# A table of change in volume per atom and distance to the site's neighbours for point defects in crystals that contain silicon

For 11 point defects in crystals that contain silicon the table gives change in volume per atom and distance to the site's neighbours, each value calculated at the PET-OMat-S+D3(BJ) level with UPET 0.3.1.

```
crystal    crystal structure                                                                defect  change in volume (%)  mean distance to neighbours (Å)
BeSiN2                Pna2_1                                             S-doped, cell of 64 atoms                  1.61                             2.05
Hg2SiO4                 Fddd                                            Ga-doped, cell of 28 atoms                 −0.14                             1.86
MgSiN2                 I-42d                                                                25% Al                  3.36                             1.87
SiS2                    Ibam                                            In-doped, cell of 48 atoms                  0.96                             2.45
CoSi                   P2_13                                            Ga-doped, cell of 32 atoms                  0.86                             2.55
SiC                   P6_3mc                                                              4.17% Ge                  3.27                             2.17
ZnAg2SiO4                 Pc                                            Cl-doped, cell of 32 atoms                  3.70                             2.21
BaAlSiH                 P3m1  Zn-doped, +0.5% biaxial strain in the (0001) plane, cell of 36 atoms                 −0.23                             1.77
SnSiO4              I4_1/amd                                                              16.7% Ta                 −0.99                             2.12
SiCO4                   P2_1                                            Ga-doped, cell of 24 atoms                 15.79                             1.83
Si3Bi2O9              P6_3/m                                            Pb-doped, cell of 28 atoms                  0.86                             2.27
```

Of all the crystals here, the change in volume per atom is largest for Ga-doped SiCO4 (15.79 %) and smallest for SnSiO4 with 16.7% Ta (−0.99 %). As far as this table goes, the change in volume per atom and the distance to the site's neighbours have no clear connection.